Calculations with HSE06 in VASP supply the band gaps of 11 crystals of space group Fm-3m, which the following table sets side by side. The structures come from an earlier relaxation with r2SCAN. Unlike the other columns, the mean atomic mass needs no calculation beyond the formula itself.

| crystal | mean atomic mass (u) | band gap (eV) |
|---|---|---|
| SiF3 | 21.27 | 5.62 |
| Rb2GeF6 | 39.73 | 8.71 |
| Rb2NbVO6 | 41.08 | 1.63 |
| Sr2NbGaO6 | 43.39 | 4.86 |
| HfTiGe2O6 | 46.76 | 2.87 |
| Rb2SnCl6 | 55.82 | 3.91 |
| TiTaSn2O6 | 56.22 | 0.00 |
| Ba2ZrPbO6 | 66.91 | 3.85 |
| Ba2ZnWS6 | 71.62 | 0.43 |
| Ni3Sn | 73.70 | 0.00 |
| Pd3Sn | 109.49 | 0.00 |

The table shows an opposing tendency: a higher mean atomic mass usually goes with a smaller band gap. With a mean atomic mass of 55.82 u, Rb2SnCl6 outranks Rb2NbVO6 at 41.08 u. Its band gap, however, comes out larger: 3.91 eV for Rb2SnCl6 against 1.63 eV for Rb2NbVO6. Another exception involves Ba2ZnWS6 and TiTaSn2O6. The mean atomic mass of Ba2ZnWS6 is higher, at 71.62 u compared with 56.22 u, but its band gap is larger: 0.43 eV versus 0.00 eV. Among the crystals, 4 contain tin. Their mean band gap is 0.98 eV, against 4.00 eV for all the others.